We calculated effective electron mass, minimum direct gap and effective hole mass for 14 crystals that contain cadmium. The method was PBE+D3(BJ), and the program was VASP. The mean atomic mass column is derived from the formula alone.

```
crystal            electron mass (mₑ)  minimum direct gap (eV)  mean atomic mass (u)  hole mass (mₑ)
CdSnS2 (R3m)                     0.57                      0.7                 73.81            0.43
CdPbI4 (P3m1)                    0.51                      2.2                137.87            1.00
CdSn5O6 (Cm)                     0.44                      1.3                 66.83            1.07
CdHgCl4 (C2/m)                   0.42                      2.5                 75.80            1.28
MgCdBr2Cl2 (Cm)                  0.38                      3.5                 61.24            1.14
CdHgBr4 (C2/m)                   0.29                      2.0                105.44            0.98
Cd2SbPS6 (Cm)                    0.25                      1.5                 56.99            0.76
CdSbS3 (C2/m)                    0.21                      1.2                 66.07            0.60
In2Cd2O5 (P-3m1)                 0.16                      0.6                 59.38            1.64
ZnCd3Se4 (I-42m)                 0.14                      0.7                 89.81            0.23
MgCd3Se2S2 (Amm2)                0.13                      1.2                 72.95            0.31
CdSbSe3 (C2/m)                   0.11                      0.6                 94.22            0.29
Cd8Se3S5 (P3m1)                  0.09                      0.6                 81.03            0.33
BeCdHgTe3 (P3m1)                 0.06                      0.5                117.47            0.14
```

For the minimum direct gap, BeCdHgTe3 marks the low end of the table and MgCdBr2Cl2 the high end. As a tendency, a larger effective electron mass goes with a larger minimum direct gap.

One exception involves CdSnS2 and CdHgBr4. Of the two, CdSnS2 has the larger effective electron mass, 0.57 mₑ to 0.29 mₑ. Its minimum direct gap, at 0.7 eV, is smaller than the 2.0 eV of CdHgBr4. The 4 crystals that contain selenium have a mean minimum direct gap of 0.8 eV. The others average 1.6 eV.